Density and mean nearest-neighbour distance for crystals of space group I-42d that contain antimony

For a first look at crystals of space group I-42d that contain antimony, the table shows the density and mean nearest-neighbour distance of 8 of them, as calculated with PET-OMat-S in UPET 0.3.1. The mean atomic mass only depends on which atoms are in the formula, so it is not part of the calculated results.

| crystal | density (g/cm³) | mean atomic mass (u) | mean nearest-neighbour distance (Å) |
|---|---|---|---|
| MgSiSb2 | 4.0 | 74.0 | 2.670 |
| ZnSiSb2 | 4.9 | 84.2 | 2.633 |
| ZnGeSb2 | 5.3 | 95.4 | 2.672 |
| InAlSb2 | 4.8 | 96.3 | 2.745 |
| In2SbAs | 5.4 | 106.6 | 2.738 |
| ZnSnSb2 | 5.4 | 106.9 | 2.729 |
| GeSnSb2 | 6.7 | 108.7 | 2.998 |
| CdSnSb2 | 5.4 | 118.7 | 2.864 |

Of all the crystals in the table, GeSnSb2 has the largest mean nearest-neighbour distance, 2.998 Å, and ZnSiSb2 has the smallest, 2.633 Å. As a general tendency, the mean nearest-neighbour distance is larger where the mean atomic mass is higher. The trend is not followed by ZnSnSb2 and InAlSb2. The mean atomic mass of ZnSnSb2 is higher (106.9 u, against 96.3 u for InAlSb2), while the mean nearest-neighbour distance of ZnSnSb2, at 2.729 Å, is smaller than the 2.745 Å of InAlSb2. For ZnSiSb2 2.633 Å, ZnGeSb2 2.672 Å, ZnSnSb2 2.729 Å, where one element moves down its group and the rest stays the same, the mean nearest-neighbour distance grows from each crystal to the next.